Listed below are 12 hydrogen interstitials with their defect formation energy, gap between filled and empty levels and maximum atomic spin moment. All values were calculated with PBEsol, using VASP.

\begin{tabular}{lrrrrr}
\hline
crystal & crystal structure & defect & defect formation energy (eV) & gap between filled and empty levels (eV) & max. spin moment of an atom (μB) \\
\hline
RbF & rock salt & H interstitial, cell of 33 atoms & 2.59 & 2.786 & 0.358 \\
Na3AuS2 & R-3c & H interstitial, cell of 25 atoms & 1.48 & 0.414 & 0.203 \\
Sr3AsCl3 & Pm-3m & H interstitial, cell of 29 atoms & 1.11 & 0.248 & 0.138 \\
HfTiO4 & Pc & H interstitial, cell of 25 atoms & 0.96 & 0.168 & 0.404 \\
K4NaCl5 & I4/m & H interstitial, cell of 31 atoms & 2.28 & 2.147 & 0.327 \\
AlBN2 & P3m1 & H interstitial, −1\% biaxial strain in the (0001) plane, cell of 37 atoms & 1.93 & 0.354 & 0.268 \\
ZnBeSe2 & R3m & H interstitial, cell of 29 atoms & 1.96 & 0.520 & 0.217 \\
ZrMnF6 & Fm-3m & H interstitial, cell of 33 atoms & 2.31 & 2.365 & 4.570 \\
K2Na3F5 & R-3m & H interstitial, cell of 31 atoms & 2.82 & 2.362 & 0.348 \\
Cs2NaAlCl6 & Fm-3m & H interstitial, cell of 31 atoms & 2.35 & 0.682 & 0.206 \\
MgZnSe2 & P3m1 & H interstitial, cell of 37 atoms & 1.87 & 0.589 & 0.230 \\
Mg3NiF8 & P2/m & H interstitial, cell of 25 atoms & 1.65 & 0.146 & 1.385 \\
\hline
\end{tabular}

The smallest maximum atomic spin moment is that of the H interstitial in Sr3AsCl3, 0.138 μB. The largest is that of the H interstitial in ZrMnF6, 4.570 μB. There is no clear relation between the maximum atomic spin moment and the defect formation energy in this table. The H interstitial in Na3AuS2 (0.203 μB) and the H interstitial in Cs2NaAlCl6 (0.206 μB) are close in maximum atomic spin moment, yet their defect formation energy values, 1.48 eV and 2.35 eV, differ clearly.

Defect energies here are for neutral defects, with atoms exchanged with the pure elements.